Calculations were carried out with VASP 6.6.1 at the HSE06 level for 12 crystals that contain hafnium. The formation energy and minimum direct gap obtained are listed below.

```
crystal     structure  formation energy (eV/atom)  minimum direct gap (eV)
HfSiO4          F-43m                     -3.2431                    6.359
HfO2           Pca2_1                     -3.7332                    6.268
ScHfTaO6       P4_2nm                     -3.4798                    5.171
BaHf2PbO6        Imm2                     -3.1081                    5.146
CaHf2PbO6        Imm2                     -3.0888                    4.698
Zr2HfTiO8        Cmm2                     -3.5227                    4.359
Ba3HfTi2O9      P-3m1                     -3.3657                    3.828
Hf2SiSnO8        Immm                     -2.8892                    3.817
Hf3Si3N8           C2                     -1.3343                    2.964
CaHfN2           R-3m                     -1.7174                    2.347
HfS2           Pca2_1                     -1.5905                    2.314
SrHfN2           R-3m                     -1.4955                    1.822
```

A higher formation energy is, in most cases, accompanied by a smaller minimum direct gap. A departure from this tendency is seen for HfSiO4 and Zr2HfTiO8. Although the formation energy of HfSiO4 (-3.2431 eV/atom) is higher than that of Zr2HfTiO8 (-3.5227 eV/atom), its minimum direct gap is larger, at 6.359 eV against 4.359 eV. For BaHf2PbO6 relative to Ba3HfTi2O9, too, the tendency is not observed. With -3.1081 eV/atom against -3.3657 eV/atom, the formation energy of BaHf2PbO6 is higher, whereas its minimum direct gap of 5.146 eV is larger than the value of 3.828 eV found for Ba3HfTi2O9. A mean minimum direct gap of 4.956 eV is obtained for the 8 crystals that contain oxygen, compared with 2.362 eV for the rest. Of all entries, HfSiO4 has the largest minimum direct gap and SrHfN2 the smallest, with 6.359 eV and 1.822 eV respectively.